The following table holds calculated values of the mean nearest-neighbour distance, Young's modulus, density and Poisson's ratio for 9 crystals that contain scandium. The calculations were done with r2SCAN+D3(BJ) in the unnamed plane-wave code.

<table>
<tr><th>crystal</th><th>structure</th><th>mean nearest-neighbour distance (Å)</th><th>Young's modulus (GPa)</th><th>density (g/cm³)</th><th>Poisson's ratio</th></tr>
<tr><td>ScZnGaO4</td><td>Imma</td><td>2.00</td><td>205.4</td><td>5.26</td><td>0.3102</td></tr>
<tr><td>Sc3GaIn2N6</td><td>R3</td><td>2.04</td><td>142.2</td><td>5.13</td><td>0.3392</td></tr>
<tr><td>ScGa2N3</td><td>Cm</td><td>1.96</td><td>193.6</td><td>5.12</td><td>0.3166</td></tr>
<tr><td>Sc3Ga2InN6</td><td>R3</td><td>2.01</td><td>155.5</td><td>4.91</td><td>0.3338</td></tr>
<tr><td>ScN</td><td>rock salt</td><td>2.24</td><td>411.7</td><td>4.35</td><td>0.1859</td></tr>
<tr><td>ScSiSe3</td><td>P-31m</td><td>2.37</td><td>49.1</td><td>4.24</td><td>0.2394</td></tr>
<tr><td>Sc4CN3</td><td>Pm-3m</td><td>2.26</td><td>354.0</td><td>4.19</td><td>0.2095</td></tr>
<tr><td>Sc2CN</td><td>P4/mmm</td><td>2.28</td><td>296.4</td><td>4.04</td><td>0.2372</td></tr>
<tr><td>ScSiS3</td><td>P-31m</td><td>2.23</td><td>52.6</td><td>2.65</td><td>0.2471</td></tr>
</table>

The Poisson's ratio and the mean nearest-neighbour distance broadly run in opposite directions: the crystals with a higher Poisson's ratio mostly have a smaller mean nearest-neighbour distance. This does not hold for ScSiSe3 and ScN. The Poisson's ratio of ScSiSe3 is higher (0.2394 against 0.1859), but its mean nearest-neighbour distance is larger, at 2.37 Å against 2.24 Å. The tendency is also broken by Sc3GaIn2N6 and ScZnGaO4. Although a higher Poisson's ratio is found for Sc3GaIn2N6 (0.3392, compared with 0.3102 for ScZnGaO4), its mean nearest-neighbour distance, 2.04 Å, is larger than the 2.00 Å of ScZnGaO4. The mean Poisson's ratio is 0.3249 among the 4 crystals that contain gallium and 0.2238 among the others. The highest Poisson's ratio in the table is found for Sc3GaIn2N6 (0.3392), and the lowest for ScN (0.1859).

Some of the crystals here exist only on paper, and calculations of this kind cannot show whether all of them can be made.